The following table contains calculated values of minimum direct gap, effective hole mass and lattice parameter a for 11 crystals of space group P3m1 that contain phosphorus. The calculations were carried out in GPAW with PBEsol.

```
crystal     minimum direct gap (eV)  hole mass (mₑ)   a (Å)
Al6AsP5                       2.121            0.38  3.8968
Al3AsP2                       2.338            0.31  3.9208
AlBSbP                        1.144            0.28  3.7467
B3SbAsP                       1.560            0.27  3.4250
B3AsP2                        2.588            0.26  3.2582
Al4Sb2AsP                     0.344            0.26  4.1343
Al2InAsP2                     1.606            0.25  4.0129
AlGa5As2P4                    0.881            0.19  3.9179
GaInP2                        0.692            0.17  4.0123
LuZnAgP2                      0.749            0.16  4.0012
AlIn2As2P                     0.487            0.11  4.1559
```

The minimum direct gap ranges from 0.344 eV for Al4Sb2AsP to 2.588 eV for B3AsP2. As a rule, crystals with a larger lattice parameter a are seen to have a smaller minimum direct gap, although there are exceptions. Not all crystals follow the trend, as Al3AsP2 and AlBSbP show. The lattice parameter a is larger for Al3AsP2 (3.9208 Å versus 3.7467 Å), but the minimum direct gap of Al3AsP2, 2.338 eV, is larger than that of AlBSbP, 1.144 eV. The lattice parameter a of Al3AsP2 (3.9208 Å) is close to that of AlGa5As2P4 (3.9179 Å). Their minimum direct gap, however, differs clearly, with 2.338 eV for Al3AsP2 against 0.881 eV for AlGa5As2P4.

These results do not indicate whether each crystal can be made. Some of the crystals have so far been described only on paper.